Transverse speed of sound, Drude plasma energy and elastic constant C11 for a set of crystals that contain tantalum

Here we look at 13 crystals that contain tantalum. Their transverse speed of sound, Drude plasma energy and elastic constant C11 were calculated in GPAW with PBEsol, and the table below shows the results.

\begin{tabular}{lrrrr}
\hline
crystal & structure & transverse speed of sound (km/s) & Drude plasma energy (eV) & C11 (GPa) \\
\hline
Ta2PtW & P4/mmm & 2.15 & 5.022 & 380 \\
TaIr & P4/mmm & 2.48 & 7.647 & 489 \\
Ta2RuW & P4/mmm & 2.55 & 4.230 & 429 \\
TaRuGe & P-6m2 & 2.69 & 5.723 & 421 \\
TiTaIrMo & F-43m & 2.97 & 4.003 & 465 \\
TaCo2Cu & P4/mmm & 3.07 & 2.775 & 367 \\
TiTaAl2 & P4/mmm & 3.12 & 5.171 & 288 \\
BaTaO3 & cubic perovskite & 3.35 & 4.943 & 386 \\
TaNbC2 & P-6m2 & 3.39 & 6.364 & 501 \\
TaSiC2 & R3m & 3.40 & 3.821 & 400 \\
TaRh3 & Cu3Au type & 3.43 & 5.570 & 452 \\
TaC & rock salt & 3.94 & 8.255 & 771 \\
HfTaC2 & P4/mmm & 4.02 & 6.558 & 578 \\
\hline
\end{tabular}

- On the whole, the Drude plasma energy rises along with the elastic constant C11: where the elastic constant C11 is higher, the Drude plasma energy is usually higher too.
- You can see an exception in TiTaIrMo and TiTaAl2: TiTaIrMo has the higher elastic constant C11 of the two, 465 GPa compared with 288 GPa, and still its Drude plasma energy (4.003 eV) is lower than that of TiTaAl2 (5.171 eV).
- Of all the crystals here, TaC has the highest Drude plasma energy (8.255 eV), while TaCo2Cu has the lowest (2.775 eV).